Computed values of maximum gap near the Fermi level and defect formation energy for point defects in crystals that contain scandium

Calculations with r2SCAN in VASP yield the maximum gap near the Fermi level and defect formation energy of 15 point defects in crystals that contain scandium, which the table collects.

```
crystal,crystal structure,defect,max. gap near the Fermi level (eV),defect formation energy (eV)
LaScSi2O7,C2,"O vacancy (site 2 of 4), cell of 32 atoms",4.16,6.4
Sc2AlInO6,R3,"H interstitial, cell of 41 atoms",3.96,2.7
Sc2CdO4,spinel,"Sc-on-Cd antisite, cell of 28 atoms",3.67,-3.4
Y2Sc4O9,R3,"Y vacancy (7-fold site), cell of 59 atoms",3.59,13.4
ScTaO4,P2/c,"O vacancy (next to 2 Sc and 1 Ta), cell of 23 atoms",3.03,7.1
LuScTa2O8,P2,"O vacancy (next to 1 Lu, 1 Sc and 1 Ta), cell of 23 atoms",2.94,7.2
Sc3AlN4,P-43m,"Al-on-Sc antisite, cell of 32 atoms",2.91,0.7
ScInN2,R-3m,"Sc vacancy, cell of 27 atoms",2.69,9.6
Sc2AlGaN4,I-4,"Al vacancy, cell of 31 atoms",2.23,10.1
YSc2In2N5,R3m,"Y-on-In antisite (site 1 of 2), cell of 30 atoms",1.59,-3.9
ScN,zinc blende,"N vacancy, cell of 31 atoms",1.38,4.7
YSc2InN4,R-3m,"In-on-Sc antisite, cell of 32 atoms",1.27,4.5
ScAl3Ga4N8,Pm,"Al vacancy (site 3 of 3), cell of 31 atoms",0.96,8.8
ScAlN2,P4/mmm,"N vacancy (next to 2 Al and 4 Sc), cell of 31 atoms",0.71,4.2
Sc2GaInN4,P3m1,"Sc vacancy (site 2 of 2), cell of 31 atoms",0.44,10.4
```

With 4.16 eV, the O vacancy in LaScSi2O7 has the largest maximum gap near the Fermi level of all, while the maximum gap near the Fermi level of the Sc vacancy in Sc2GaInN4, 0.44 eV, is the smallest in the table. The defect formation energy does not follow the maximum gap near the Fermi level in any recognisable way within this table. Averaged over the 6 crystals that contain oxygen, the maximum gap near the Fermi level is 3.56 eV. Over the remaining crystals it is 1.58 eV.

Energies of the neutral defects are referred to the pure elements, with which the atoms are exchanged.